Calculated volume per atom and density for crystals that contain sulfur

The table lists the volume per atom and density of 17 crystals that contain sulfur, calculated with PET-OMAD-S in UPET 0.3.1. Unlike the other columns, the mean atomic mass comes from the formula alone.

| crystal | structure | mean atomic mass (u) | volume per atom (Å³) | density (g/cm³) |
|---|---|---|---|---|
| Li8SO3 | Pm-3m | 11.3 | 9.693 | 1.9 |
| TiSO5 | Pnma | 22.8 | 13.733 | 2.8 |
| TiSO | Cmmm | 32.0 | 13.951 | 3.8 |
| AlCuS2 | P6_3/mmc | 38.7 | 18.209 | 3.5 |
| YSc3S4 | Pm-3m | 44.0 | 17.982 | 4.1 |
| Mg3ZnSe2S2 | Cmmm | 45.0 | 18.489 | 4.0 |
| Li2CdSnS4 | Pmn2_1 | 46.7 | 22.336 | 3.5 |
| ZnIn2S4 | I-4 | 60.5 | 23.438 | 4.3 |
| TaNbS5 | Pm | 62.0 | 23.858 | 4.3 |
| Zn4TeSeS2 | I-42m | 66.5 | 22.014 | 5.0 |
| ZnHgS2 | P-4m2 | 82.5 | 22.042 | 6.2 |
| Cd2SeS | Cm | 84.0 | 26.398 | 5.3 |
| Zn4Te3S | Cc | 84.5 | 25.639 | 5.5 |
| Zn3HgTe2S2 | P3m1 | 89.5 | 24.840 | 6.0 |
| MgCd5Te3Se2S | Cm | 96.6 | 30.223 | 5.3 |
| CdSnPb3S5 | I4mm | 101.3 | 24.287 | 6.9 |
| Pb5SeS4 | I4/mmm | 124.3 | 26.288 | 7.9 |

The volume per atom and the mean atomic mass broadly move together: crystals with a larger volume per atom generally have a higher mean atomic mass. Cd2SeS and CdSnPb3S5 run against this: Cd2SeS has the larger volume per atom (26.398 Å³ against 24.287 Å³), yet its mean atomic mass is lower, 84.0 u against 101.3 u. The largest volume per atom belongs to MgCd5Te3Se2S and the smallest volume per atom to Li8SO3. The 3 crystals that contain oxygen have a mean volume per atom of 12.459 Å³, against 23.289 Å³ for the others.